This table holds 12 point defects in crystals that contain lanthanum. Its columns give the density of states near the Fermi level and defect formation energy. All values came from r2SCAN calculations in the unnamed plane-wave code.

```
crystal,crystal structure,defect,DOS within 0.4 eV of the Fermi level (states/eV per atom),defect formation energy (eV)
La2Ni2Sn,P4/mbm,"La vacancy, cell of 29 atoms",0.7,3.447
LaBC,I4mm,"C vacancy, cell of 23 atoms",0.4,1.164
LaRu4P12,Im-3,"Xe interstitial, cell of 35 atoms",0.1,11.904
La2CuIr4Si3,P-4m2,"Si vacancy (4-fold site), cell of 29 atoms",0.4,2.260
Ca3La3Pb2,R-3m,"Ca-on-La antisite, cell of 32 atoms",0.7,0.181
LaH2,fluorite,"La vacancy, cell of 47 atoms",0.3,1.248
Th3LaZn2,Fmm2,"Zn vacancy, cell of 23 atoms",1.1,1.265
La4InTe3,I4/mmm,"In interstitial, cell of 33 atoms",0.5,2.645
La2Al2I,P6_3/mmc,"La-on-Al antisite, cell of 30 atoms",0.4,2.812
LiLaIn6,P4/mmm,"In vacancy (next to 8 In and 4 La), cell of 31 atoms",0.5,0.716
La5Sb3,P6_3/mcm,"La interstitial, cell of 33 atoms",0.9,3.265
La2C3,I-43d,"La vacancy, cell of 39 atoms",0.5,2.008
```

In these crystals, the density of states near the Fermi level did not follow the defect formation energy in any clear way. Compare the La vacancy in LaH2 with the Zn vacancy in Th3LaZn2. Their defect formation energy values were close, 1.248 eV and 1.265 eV. Their density of states near the Fermi level values, 0.3 states/eV per atom and 1.1 states/eV per atom, were clearly apart. The highest defect formation energy belonged to the Xe interstitial in LaRu4P12. It came to 11.904 eV. The lowest belonged to the Ca-on-La antisite in Ca3La3Pb2, at 0.181 eV. All defects were neutral. Atoms were exchanged with the pure elements to get the energies.